Below, the density and mean nearest-neighbour distance of 17 crystals of space group Pmmm that contain gold are shown. These values were obtained from PBEsol calculations in VASP 6.6.1. Unlike the other columns, the mean atomic mass is taken from the formula. No calculation is needed for it.

| crystal | density (g/cm³) | mean atomic mass (u) | mean nearest-neighbour distance (Å) |
|---|---|---|---|
| Mn2Al4CoAu | 7.5 | 59.2 | 2.5484 |
| LiYAuP2 | 7.1 | 71.0 | 2.5272 |
| Zn6Ni5Au | 10.1 | 73.6 | 2.5109 |
| Zn4CoCu2Au | 10.4 | 80.6 | 2.5705 |
| In3AuP4 | 6.8 | 83.2 | 2.7110 |
| MnAlNiAu | 10.5 | 84.4 | 2.6577 |
| Ba2LaAu3O7 | 8.9 | 85.9 | 2.2109 |
| Ba2AuSbS4 | 5.4 | 90.2 | 2.7276 |
| Ni3Au | 12.8 | 93.3 | 2.4558 |
| Zn4Cu2AuPt | 11.9 | 97.6 | 2.6117 |
| Zn4AuPd2Pt | 12.7 | 108.3 | 2.6524 |
| In3Ag12Au | 10.9 | 114.7 | 2.8830 |
| MnFeAu2 | 14.1 | 126.2 | 2.6940 |
| InCuAu2 | 14.3 | 143.1 | 2.8384 |
| Au3Pd3Ir4 | 18.6 | 167.9 | 2.6957 |
| AgAu7 | 18.2 | 185.8 | 2.8733 |
| BaLaAu10 | 14.6 | 187.2 | 2.8197 |

Crystals with a larger mean nearest-neighbour distance mostly have a higher mean atomic mass as well. This is a tendency, not a strict rule. In3AuP4 is an exception. Its mean nearest-neighbour distance is larger than that of Zn4Cu2AuPt (2.7110 Å against 2.6117 Å). Yet its mean atomic mass, 83.2 u, is lower than that of Zn4Cu2AuPt, 97.6 u. In3Ag12Au and AgAu7 have nearly the same mean nearest-neighbour distance: 2.8830 Å and 2.8733 Å. Their mean atomic mass differs clearly, 114.7 u against 185.8 u.